# The electron affinity and minimum direct gap of films that contain indium

For 8 films that contain indium, the following table gives the electron affinity and minimum direct gap. All values were calculated with HSE06, using VASP. All structures had first been relaxed with PBEsol, and the calculations were then done on them.

\begin{tabular}{lrrrr}
\hline
crystal & crystal structure & film & electron affinity (eV) & minimum direct gap (eV) \\
\hline
In3Sb2As(010) & Imm2 & 20.3 Å & 4.108 & 0.810 \\
AlIn2Sb2As(11-20) & P3m1 & 6.6 Å & 4.496 & 0.965 \\
Al5InP6(010) & Cm & 5.9 Å & 4.976 & 1.154 \\
InAs(110) & zinc blende & 6.5 Å & 4.295 & 1.518 \\
In4SbAsP2(11-20) & – & 9 Å, As at the surface & 3.822 & 1.534 \\
Al2In2PN3(010) & Cm & 7.0 Å & 3.963 & 2.070 \\
Sc2InCu3O6(11-20) & – & 10 Å, In at the surface & 2.953 & 2.101 \\
Sc2GaInO6(10-10) & P-3m1 & 11.7 Å & 2.931 & 3.538 \\
\hline
\end{tabular}

By and large, the electron affinity falls as the minimum direct gap rises in this table, so that a larger minimum direct gap usually means a smaller electron affinity. Not every pair fits, however. For Al5InP6(010) and In3Sb2As(010) the minimum direct gap is 1.154 eV and 0.810 eV, and the electron affinity is 4.976 eV and 4.108 eV, so the larger minimum direct gap here goes with the larger electron affinity.